Here we compare band gap and lattice parameter a for 7 crystals of space group R-3m that contain carbon. The values come from calculations with r2SCAN+D3(BJ), run in VASP 6.6.1.

```
crystal   band gap (eV)  a (Å)
CdCN2              2.81  3.536
ZnCdC2N4           2.68  3.372
ZnCN2              2.50  3.222
Al4C3              1.69  3.323
B4C3               1.09  2.698
Ba2C               0.00  4.123
Nb2CS2             0.00  3.276
```

No clear link between band gap and lattice parameter a appears here. The 3 crystals that contain nitrogen have a mean band gap of 2.66 eV. The others average 0.70 eV.